Calculations with r2SCAN+D3(BJ) in the unnamed plane-wave code gave the formation energy and maximum zone-centre phonon frequency without LO shift of the 16 crystals of two elements shown below.

```
crystal,structure,formation energy (eV/atom),"max. phonon at Γ, no LO shift (cm⁻¹)"
HgSe,P3_221,-0.258,223.1
H4C5,P2_1/c,-0.063,3190.4
SiS2,Ibam,-0.829,626.2
TaS2,P6_3/mmc,-1.282,407.7
HgO,Pnma,-0.424,592.3
CdCl2,R-3m,-1.415,231.9
GeO2,P3_121,-1.782,942.7
InSe,P6_3/mmc,-0.666,228.4
Te2C,Pbcn,1.131,1131.9
BeO,P4_2/mnm,-2.980,1004.6
WSe2,Pmn2_1,-0.523,302.0
SeO2,Aea2,-0.567,928.4
SO2,Aea2,-1.095,1321.5
CdCl2,CdI2 type,-1.414,231.1
WSe2,P6_3mc,-0.613,311.8
SrO,P6_3/mmc,-2.947,325.5
```

- The data give no clear trend of maximum zone-centre phonon frequency without LO shift with formation energy.
- For the 6 entries that contain oxygen, the mean formation energy comes to -1.633 eV/atom. For the rest it is -0.593 eV/atom.
- The formation energy ranges from -2.980 eV/atom for BeO to 1.131 eV/atom for Te2C.